### Crystals that contain titanium: mean nearest-neighbour distance, density of states near the Fermi level, density and formation energy

Below are 8 crystals that contain titanium with their mean nearest-neighbour distance, density of states near the Fermi level, density and formation energy. Each value was calculated in VASP with PBEsol.

```
crystal            mean nearest-neighbour distance (Å)  DOS within 0.2 eV of the Fermi level (states/eV per atom)  density (g/cm³)  formation energy (eV/atom)
TiW2 (CdI2 type)                                  2.71                                                       1.04            14.74                      −0.084
TiCu2AgW (I4mm)                                   2.67                                                       0.86            10.94                       0.210
Zr2Hf2TiN5 (R-3m)                                 2.22                                                       0.36             9.79                      −1.956
TiVWC2 (R3m)                                      2.08                                                       0.44             9.33                      −0.520
HfTiGe (R3m)                                      2.53                                                       0.50             8.61                      −0.197
TiCu7 (P-6m2)                                     2.54                                                       0.54             8.54                       0.033
TiAl2Co3 (P-3m1)                                  2.47                                                       0.58             6.59                      −0.626
TiNiSi4 (Amm2)                                    2.45                                                       0.56             4.63                      −0.306
```

The largest mean nearest-neighbour distance belongs to TiW2 (2.71 Å). The smallest mean nearest-neighbour distance belongs to TiVWC2 (2.08 Å). The table shows a trend. Where the mean nearest-neighbour distance is larger, the formation energy is mostly higher. The trend does not hold for TiW2 and TiCu2AgW. Mean nearest-neighbour distance: 2.71 Å for TiW2, 2.67 Å for TiCu2AgW. Formation energy: −0.084 eV/atom for TiW2, 0.210 eV/atom for TiCu2AgW. So TiW2 has the larger mean nearest-neighbour distance, but its formation energy is lower.